Below are the calculated electron affinity, ionisation energy and band gap of 10 films with (11-20) faces. The calculations used MS2 as implemented in VASP. The calculations start from structures that had previously been relaxed with r2SCAN.

```
crystal         crystal structure             film  electron affinity (eV)  ionisation energy (eV)  band gap (eV)
Pb2SeS(11-20)                R-3m            8.6 Å                     3.3                     4.7           1.37
SiSn(11-20)              wurtzite  8.5 Å, H-capped                     3.1                     5.0           1.89
AlBPN(11-20)                 P3m1            9.5 Å                     3.2                     5.2           1.96
MgPbSeS(11-20)              P-6m2            9.9 Å                     4.0                     5.2           1.23
Si2GeSn(11-20)                R3m  4.1 Å, H-capped                     2.8                     5.3           2.46
AlInAs2(11-20)               P3m1           10.4 Å                     3.9                     5.3           1.42
MgZnTe2(11-20)                R3m            8.8 Å                     3.3                     5.7           2.44
MgCdSeS(11-20)               P3m1            6.2 Å                     3.4                     6.1           2.66
Cd2SeS(11-20)                P3m1            4.2 Å                     3.6                     6.2           2.54
CsAsF6(11-20)                 R-3           11.1 Å                     3.3                     9.5           6.22
```

Among these crystals, CsAsF6(11-20) has the largest band gap, 6.22 eV, and MgPbSeS(11-20) has the smallest, 1.23 eV. Crystals with a larger band gap tend to have a higher ionisation energy as well, though not in every case. The comparison of AlBPN(11-20) with AlInAs2(11-20) runs against the tendency: the band gap of AlBPN(11-20) is larger (1.96 eV against 1.42 eV), whereas its ionisation energy is lower (5.2 eV against 5.3 eV).